We calculated band gaps for 13 crystals that contain titanium with LDA, using ABINIT, and put the results in the table below. The geometries come from an earlier relaxation with PBE+D3(BJ). The mean atomic mass is fixed by the formula alone and isn't an output of the calculations.

| crystal | mean atomic mass (u) | band gap (eV) |
|---|---|---|
| Ti2CO2 (I-4m2) | 28 | 0.788 |
| TiS2 (P-3m1) | 37 | 0.000 |
| TiS2 (CdI2 type) | 37 | 0.000 |
| TiCl4 (P2/c) | 38 | 2.309 |
| ZrTiS6 (Pm) | 41 | 0.431 |
| ZrTiS4 (P-3m1) | 45 | 0.000 |
| TiSnS4 (P3m1) | 49 | 0.283 |
| TiSnS4 (P-3m1) | 49 | 0.145 |
| HfTiS4 (P2/m) | 59 | 0.000 |
| TiSe2 (CdI2 type) | 69 | 0.000 |
| TiPbBr6 (R3) | 92 | 1.389 |
| TiTe2 (CdI2 type) | 101 | 0.000 |
| TiPbI6 (R3) | 127 | 0.779 |

There's no obvious trend connecting mean atomic mass with band gap in these data. Of the crystals listed, 7 contain sulfur. Their band gap averages 0.123 eV, against 0.878 eV for the remaining ones. Band gaps calculated with LDA are usually smaller than measured ones.